Maximum atomic spin moment and formation energy across crystals of space group Cm

For 8 crystals of space group Cm, PBEsol calculations in SIESTA 5.4.2 yield the maximum atomic spin moment and formation energy shown in the table. The calculations do not produce the mean atomic mass. The formula determines it.

```
crystal	mean atomic mass (u)	max. spin moment of an atom (μB)	formation energy (eV/atom)
Li2Mn3Te4	76.6	4.5	-0.2020
Co3Ni3Pd4	77.9	1.9	0.0675
CdFeSe2	81.5	3.2	-0.1141
Cr5Te5S3	76.5	2.9	-0.3440
Fe2NiCu	58.5	2.5	0.0887
Co2Ni3Cu2	60.1	1.6	0.0575
Co2NiCu	60.0	1.6	0.1130
FeNiB2	34.0	0.3	-0.4387
```

In general, where the mean atomic mass is higher, the maximum atomic spin moment is larger too. One exception is Co3Ni3Pd4 compared with Cr5Te5S3. Its mean atomic mass is higher (77.9 u against 76.5 u), while its maximum atomic spin moment is smaller (1.9 μB against 2.9 μB). For the 5 crystals that contain nickel, the maximum atomic spin moment averages 1.6 μB. The rest average 3.5 μB. Li2Mn3Te4 and Co3Ni3Pd4 share almost the same mean atomic mass (76.6 u, 77.9 u) and still differ clearly in maximum atomic spin moment (4.5 μB, 1.9 μB).